I run PBEsol calculations in FLEUR for 6 films with (001) faces, and the table shows the resulting density of states near the Fermi level and net spin moment per atom. Before these calculations, LDA serves to relax the crystal structures.

```
crystal	crystal structure	film	DOS within 0.2 eV of the Fermi level (states/eV per atom)	net moment per atom (μB)
Ni2CuPt2Ir(001)	–	12 Å, Ir at the surface	1.445	0.19
CoNi2CuPt2(001)	–	12 Å, Co at the surface	1.281	0.54
MnFeSe2(001)	–	10 Å, Fe at the surface	1.149	1.75
MnSe(001)	–	10 Å, Mn at the surface	0.755	2.04
MnZnSe2(001)	–	10 Å, Zn at the surface	0.387	1.07
GdN(001)	rock salt	7.3 Å	0.030	3.50
```

On the whole, the net spin moment per atom falls as the density of states near the Fermi level rises: where the density of states near the Fermi level is higher, the net spin moment per atom tends to be smaller. Compare MnFeSe2(001) with MnZnSe2(001). The density of states near the Fermi level is 1.149 states/eV per atom for MnFeSe2(001) and 0.387 states/eV per atom for MnZnSe2(001). The net spin moment per atom is 1.75 μB and 1.07 μB. So MnFeSe2(001) has the higher density of states near the Fermi level and yet the larger net spin moment per atom. GdN(001) has the lowest density of states near the Fermi level, 0.030 states/eV per atom, and Ni2CuPt2Ir(001) the highest, 1.445 states/eV per atom.